# Films with (010) faces that contain bismuth and their surface energy, band gap, work function and density of states near the Fermi level

The numbers below are calculated, not measured. They give surface energy, band gap, work function and density of states near the Fermi level for 10 films with (010) faces that contain bismuth, from PBEsol runs in GPAW 26.7.0.

```
crystal,crystal structure,film,surface energy (J/m²),band gap (eV),work function (eV),DOS within 0.2 eV of the Fermi level (states/eV per atom)
PdBi2(010),C2/m,8.5 Å,0.76,0.0,4.3,0.506
PbBi(010),P2_1/m,17.9 Å,0.41,0.0,4.0,0.501
InAgBi(010),Imm2,10.6 Å,0.55,0.0,4.2,0.559
Ba2Bi3(010),Immm,11.7 Å,0.49,0.0,3.7,0.492
RhPbBi(010),Ima2,10.1 Å,0.56,0.0,4.0,0.671
InCoAuBi(010),Pmn2_1,7.1 Å,0.99,0.0,4.3,0.875
Ga3Bi2As(010),Imm2,13.0 Å,0.42,0.0,4.2,0.042
GaNi2Bi(010),Pmc2_1,6.0 Å,0.69,0.0,4.0,0.640
Mg2Bi(010),Amm2,5.3 Å,0.58,0.0,3.3,0.421
Zr2GaBi(010),Amm2,3.9 Å,1.56,0.0,4.0,1.317
```

Zr2GaBi(010) has the highest surface energy, at 1.56 J/m². PbBi(010) has the lowest, at 0.41 J/m². Density of states near the Fermi level and surface energy tend to go together. Where the density of states near the Fermi level is higher, the surface energy is usually higher too. It doesn't hold for every pair. RhPbBi(010) has a density of states near the Fermi level of 0.671 states/eV per atom and PdBi2(010) one of 0.506 states/eV per atom. Still, the surface energy of RhPbBi(010) (0.56 J/m²) is lower than that of PdBi2(010) (0.76 J/m²).